Calculations with PBEsol in SIESTA 5.4.2 give the effective electron mass and minimum direct gap of the 6 crystals that contain oxygen listed here. The calculations start from structures that had already been relaxed with PBE. The mean atomic mass in the table is not a result of the calculations but follows directly from the chemical formula.

```
crystal     structure  electron mass (mₑ)  minimum direct gap (eV)  mean atomic mass (u)
Mg5Zn2O7         C2/m                0.28                     2.78                 26.02
GaSbO4         P3_121                0.41                     2.13                 42.58
BaSrZr2O6      P4/mmm                0.49                     3.38                 50.34
Y4S5O              Cm                0.56                     2.15                 53.19
LiLaHfTiO6      F-43m                0.60                     2.28                 46.82
Hf3TiO8         I-42m                2.86                     3.47                 59.28
```

The effective electron mass ranges from 0.28 mₑ for Mg5Zn2O7 to 2.86 mₑ for Hf3TiO8. As a rule, the crystals with the larger effective electron mass are also those whose mean atomic mass is higher. LiLaHfTiO6 and BaSrZr2O6 go against this tendency. The effective electron mass of LiLaHfTiO6 is larger (0.60 mₑ against 0.49 mₑ), while its mean atomic mass is lower: 46.82 u against 50.34 u.